### Results for point defects in crystals that contain potassium: distance to the site's neighbours and change in volume per atom

For 6 point defects in crystals that contain potassium, I calculated the distance to the site's neighbours and change in volume per atom with r2SCAN in GPAW 26.7.0, and the results are in the table below.

```
crystal    crystal structure                      defect  mean distance to neighbours (Å)  change in volume (%)
KYS2                    R-3m                    12.5% As                             2.90                   2.1
KHF2                  I4/mcm  Rb-doped, cell of 32 atoms                             2.83                   2.3
KH                 rock salt  Rb-doped, cell of 32 atoms                             2.89                   1.3
KCl                rock salt                       25% O                             3.07                  -6.5
KNaAl2Ge2               P4mm                      25% Si                             2.56                  -0.5
KMo3Se3               P6_3/m  Cl-doped, cell of 28 atoms                             2.67                  -0.3
```

No clear link shows up between the change in volume per atom and the distance to the site's neighbours in this set. Rb-doped KHF2 has the largest change in volume per atom in the table, at 2.3 %, and KCl with 25% O the smallest, at -6.5 %.